We calculated the bulk modulus and Debye temperature of 9 crystals with the rock-salt structure with PW91 in SIESTA, and the table summarizes the results.

| crystal | bulk modulus (GPa) | elastic Debye temperature (K) |
|---|---|---|
| MgO | 139 | 905.1 |
| ZrN | 253 | 663.3 |
| MgSe | 61 | 388.3 |
| CdO | 133 | 362.9 |
| LaP | 72 | 325.0 |
| LaS | 81 | 304.2 |
| MgTe | 45 | 281.7 |
| RbF | 31 | 250.8 |
| CdSe | 63 | 244.8 |

The bulk modulus and the Debye temperature tend to go together in this table: a higher bulk modulus usually comes with a higher Debye temperature. LaS and MgSe go against this trend. LaS has the higher bulk modulus of the two (81 GPa against 61 GPa), yet its Debye temperature (304.2 K) is lower than that of MgSe (388.3 K). Of all the crystals listed, ZrN has the highest bulk modulus, at 253 GPa. The lowest value belongs to RbF, at 31 GPa.